# The elastic constant C13 and elastic constant C44 of crystals of space group I4/mmm

The table below lists the elastic constant C13 and elastic constant C44 of 6 crystals of space group I4/mmm, all calculated with PBEsol in the unnamed code.

| crystal | C13 (GPa) | C44 (GPa) |
|---|---|---|
| Sc2AlN3 | 130 | 183 |
| Sc2InN3 | 123 | 138 |
| AlCuPd2 | 165 | 101 |
| TiAl4Cu | 54 | 58 |
| Ce2CuO4 | 80 | 41 |
| Y2CuO4 | 58 | 30 |

Of the crystals in the table, Sc2AlN3 has the highest elastic constant C44 (183 GPa) and Y2CuO4 has the lowest elastic constant C44 (30 GPa). Broadly speaking, the elastic constant C44 and the elastic constant C13 rise together, though there are some exceptions. Sc2AlN3 goes against this. Its elastic constant C44 is higher than that of AlCuPd2 (183 GPa against 101 GPa), yet its elastic constant C13 is lower (130 GPa against 165 GPa).